Distance to the site's neighbours, change in volume per atom and substitution energy in a set of point defects in crystals that contain indium

This table presents the distance to the site's neighbours, change in volume per atom and substitution energy of 9 point defects in crystals that contain indium. The values were computed with PET-OMat-S+D3(BJ) using UPET 0.3.1.

| crystal | crystal structure | defect | mean distance to neighbours (Å) | change in volume (%) | substitution energy (eV) |
|---|---|---|---|---|---|
| TaInO4 | P2/c | Ir-doped, cell of 24 atoms | 1.990 | −0.41 | 8.73 |
| ScZnInO4 | R3m | Au-doped, cell of 28 atoms | 2.252 | 2.01 | 4.32 |
| InAgO2 | R-3m | Hg-doped, cell of 28 atoms | 2.351 | 1.37 | 4.15 |
| ScInSi2O7 | C2 | Zn-doped, cell of 44 atoms | 2.174 | −0.65 | 1.80 |
| In2S3 | R-3c | Ge-doped, cell of 30 atoms | 2.543 | −0.86 | 1.30 |
| Zn2In2S5 | R3m | Ag-doped, cell of 36 atoms | 2.469 | 0.73 | 1.18 |
| GaInSe2 | P-6m2 | Pb-doped, cell of 32 atoms | 2.794 | 0.44 | 1.12 |
| InAgSe2 | I-42d | Sn-doped, cell of 32 atoms | 2.622 | 0.41 | 0.75 |
| InP | zinc blende | Se-doped, cell of 32 atoms | 2.724 | 1.07 | −0.51 |

The extremes of the distance to the site's neighbours in this set are Pb-doped GaInSe2, at 2.794 Å, and Ir-doped TaInO4, at 1.990 Å, the former being the largest and the latter the smallest. As a rule, those crystals whose distance to the site's neighbours is larger have a substitution energy that is lower.

An exception is Au-doped ScZnInO4 compared with Zn-doped ScInSi2O7. Its distance to the site's neighbours is larger: 2.252 Å versus 2.174 Å. Its substitution energy is higher: 4.32 eV versus 1.80 eV. For the 4 crystals that contain oxygen, the distance to the site's neighbours averages 2.192 Å. The other crystals have a mean value of 2.630 Å.

Only neutral defects are treated, and the energies assume that atoms are exchanged with the pure elements.